## Calculated mean nearest-neighbour distance, Poisson's ratio and elastic constant C33, crystals of space group P4/nmm

Runs in MACE with MACE-MPA-0 gave the mean nearest-neighbour distance, Poisson's ratio and elastic constant C33 of the 6 crystals of space group P4/nmm listed in the table.

<table>
<tr><th>crystal</th><th>mean nearest-neighbour distance (Å)</th><th>Poisson's ratio</th><th>C33 (GPa)</th></tr>
<tr><td>PaSb2</td><td>3.115</td><td>0.30</td><td>143.16</td></tr>
<tr><td>MoSiAs</td><td>2.572</td><td>0.31</td><td>325.95</td></tr>
<tr><td>HfNiGe</td><td>2.567</td><td>0.30</td><td>223.84</td></tr>
<tr><td>LiNdSO</td><td>2.379</td><td>0.26</td><td>108.66</td></tr>
<tr><td>LaYH2O2</td><td>2.328</td><td>0.27</td><td>191.51</td></tr>
<tr><td>NbPO5</td><td>1.609</td><td>0.26</td><td>104.33</td></tr>
</table>

The table showed a tendency for the Poisson's ratio to be higher in crystals whose mean nearest-neighbour distance was larger. PaSb2 and MoSiAs were one exception. Although PaSb2 had the larger mean nearest-neighbour distance (3.115 Å, against 2.572 Å for MoSiAs), its Poisson's ratio of 0.30 was lower than the 0.31 of MoSiAs. The mean nearest-neighbour distance ranged from 1.609 Å for NbPO5 up to 3.115 Å for PaSb2.